## Calculated maximum shift of a host atom, outward shift of the neighbours and density of states near the Fermi level for iridium vacancies

Here we have 8 iridium vacancies, and the table gives their maximum shift of a host atom, outward shift of the neighbours and density of states near the Fermi level as we calculate them with PBE in VASP 6.6.1.

```
crystal    crystal structure                                      defect  max. shift of a host atom (Å)  mean outward shift of neighbours (Å)  DOS within 0.4 eV of the Fermi level (states/eV per atom)
Li2IrOsO6                R-3                Ir vacancy, cell of 39 atoms                           1.26                                 0.159                                                       0.45
TiIr2RuO8               Cmm2  Ir vacancy (site 2 of 2), cell of 23 atoms                           0.31                                 0.156                                                       0.58
TiIrO4                  Cmmm                Ir vacancy, cell of 23 atoms                           0.26                                 0.179                                                       0.53
PtIrSi2               P2_1/m                Ir vacancy, cell of 31 atoms                           0.17                                -0.053                                                       0.19
CuIr2S4               spinel                Ir vacancy, cell of 27 atoms                           0.17                                 0.102                                                       0.58
IrO2                  rutile                Ir vacancy, cell of 23 atoms                           0.14                                 0.105                                                       0.57
IrTe2                   Pa-3                Ir vacancy, cell of 23 atoms                           0.09                                -0.023                                                       0.52
IrRu                  P4/mmm                Ir vacancy, cell of 31 atoms                           0.03                                -0.025                                                       1.06
```

The outward shift of the neighbours runs from -0.053 Å for the Ir vacancy in PtIrSi2 up to 0.179 Å for the Ir vacancy in TiIrO4. The table shows a clear tendency. Crystals whose maximum shift of a host atom is larger mostly have an outward shift of the neighbours that is larger too. Compare the Ir vacancy in PtIrSi2 with the Ir vacancy in IrTe2. With 0.17 Å against 0.09 Å, the Ir vacancy in PtIrSi2 has the larger maximum shift of a host atom, yet its outward shift of the neighbours of -0.053 Å comes out smaller than the -0.023 Å we find for the Ir vacancy in IrTe2. The 4 crystals that contain oxygen have a mean outward shift of the neighbours of 0.150 Å, and the others have one of 0.000 Å.